# Table of electron affinity, minimum direct gap and ionisation energy for films that contain aluminium

Below are 7 films that contain aluminium with their electron affinity, minimum direct gap and ionisation energy. The values come from calculations with PBEsol, run in GPAW. The geometries come from an earlier relaxation with LDA.

| crystal | crystal structure | film | electron affinity (eV) | minimum direct gap (eV) | ionisation energy (eV) |
|---|---|---|---|---|---|
| Al2GaP3(11-20) | P3m1 | 3.8 Å | 3.698 | 2.278 | 5.79 |
| Al3GaSbAs3(010) | Cm | 10.2 Å | 4.524 | 0.922 | 5.09 |
| AlInS3(10-10) | P6_3/mmc | 6.8 Å | 4.779 | 0.963 | 5.74 |
| GaAlP2(11-20) | P3m1 | 11.5 Å | 4.103 | 1.682 | 5.58 |
| Al2AsP(11-20) | P3m1 | 7.8 Å | 3.974 | 1.726 | 5.70 |
| Ga3AlAs4(010) | Cm | 7.9 Å | 3.764 | 1.706 | 5.23 |
| AlInSbP(11-20) | R3m | 8.4 Å | 3.947 | 1.101 | 4.86 |

AlInS3(10-10) has the largest electron affinity in the table, 4.779 eV. Al2GaP3(11-20) has the smallest electron affinity, 3.698 eV. Crystals with a larger electron affinity mostly have a smaller minimum direct gap. This does not hold for AlInS3(10-10) and Al3GaSbAs3(010). AlInS3(10-10) has the larger electron affinity of the two, 4.779 eV against 4.524 eV. Its minimum direct gap of 0.963 eV is larger than the 0.922 eV of Al3GaSbAs3(010). Al2AsP(11-20) and AlInSbP(11-20) have nearly the same electron affinity, 3.974 eV and 3.947 eV. Their minimum direct gap differs clearly, 1.726 eV against 1.101 eV.